# Computed mean nearest-neighbour distance, density and formation energy: crystals of space group I4/mmm

The table lists the mean nearest-neighbour distance, density and formation energy of 13 crystals of space group I4/mmm, as calculated with r2SCAN in the unnamed code. The mean atomic mass column is obtained from the formula alone, not from the calculations.

\begin{tabular}{lrrrr}
\hline
crystal & mean nearest-neighbour distance (Å) & density (g/cm³) & formation energy (eV/atom) & mean atomic mass (u) \\
\hline
LiCuO & 1.873 & 4.266 & -1.30 & 29 \\
SrLi2Ta2Te7 & 2.838 & 6.446 & -0.55 & 113 \\
LaGa2Pd2 & 2.691 & 8.278 & -0.84 & 98 \\
ZrTa2Nb2N5 & 2.202 & 10.688 & -1.24 & 71 \\
Ca2In2O5 & 2.205 & 4.776 & -1.93 & 43 \\
ZrNb2CN2 & 2.202 & 7.673 & -1.15 & 53 \\
Pt3Rh5 & 2.724 & 15.965 & -0.02 & 137 \\
Ta2FeRuPb4O12 & 2.118 & 9.917 & -1.93 & 77 \\
Al4Co2AgRu & 2.480 & 7.029 & -0.44 & 54 \\
Zn8SiGe2Sn & 2.542 & 6.191 & 0.11 & 68 \\
V4W3 & 2.638 & 12.494 & -0.06 & 108 \\
LiMg2P2 & 2.712 & 1.966 & -0.45 & 23 \\
In4Cu3 & 2.753 & 8.030 & 0.05 & 93 \\
\hline
\end{tabular}

- A tendency can be seen for the formation energy to be higher in crystals whose mean nearest-neighbour distance is larger.
- This does not hold for every pair. SrLi2Ta2Te7 has a larger mean nearest-neighbour distance than Zn8SiGe2Sn (2.838 Å against 2.542 Å), but a lower formation energy (-0.55 eV/atom against 0.11 eV/atom).
- Another exception is given by LaGa2Pd2 and Al4Co2AgRu. The larger mean nearest-neighbour distance is found for LaGa2Pd2 (2.691 Å against 2.480 Å), but its formation energy of -0.84 eV/atom is lower than the -0.44 eV/atom of Al4Co2AgRu.
- LaGa2Pd2 and Pt3Rh5 have nearly the same mean nearest-neighbour distance (2.691 Å and 2.724 Å) but clearly different formation energy values (-0.84 eV/atom and -0.02 eV/atom).